Computed minimum direct gap and effective electron mass for crystals that contain germanium

For 10 crystals that contain germanium, the table gives the minimum direct gap and effective electron mass as calculated with PBE in FLEUR. The structures had been relaxed with PBEsol before these calculations. Mean atomic masses are taken from the formulas, not from the calculations.

| crystal | minimum direct gap (eV) | electron mass (mₑ) | mean atomic mass (u) |
|---|---|---|---|
| Ba4GeTe4Se (R3m) | 0.8 | 0.4 | 121 |
| ZrNiGe (half-Heusler) | 1.0 | 0.7 | 74 |
| CsGeCl3 (cubic perovskite) | 0.7 | 0.1 | 62 |
| SrMgGe (half-Heusler) | 0.9 | 0.1 | 62 |
| TiNiGe (half-Heusler) | 1.4 | 0.9 | 60 |
| SrAlGeH (P3m1) | 1.3 | 0.2 | 47 |
| TiGe2SnO6 (P4/mmm) | 2.0 | 0.3 | 41 |
| SiGeSn2O8 (P2/m) | 1.5 | 0.2 | 39 |
| MgGeO3 (Pnma) | 3.2 | 0.4 | 29 |
| ZrSi4GeN8 (F-43m) | 3.2 | 0.3 | 28 |

As a tendency, a smaller minimum direct gap is found together with a higher mean atomic mass. One exception is ZrNiGe, whose mean atomic mass (74 u) is higher than that of CsGeCl3 (62 u) while its minimum direct gap (1.0 eV) is larger than that of CsGeCl3 (0.7 eV). Averaged over the 3 crystals that contain oxygen, the minimum direct gap is 2.2 eV. The remaining crystals average 1.3 eV.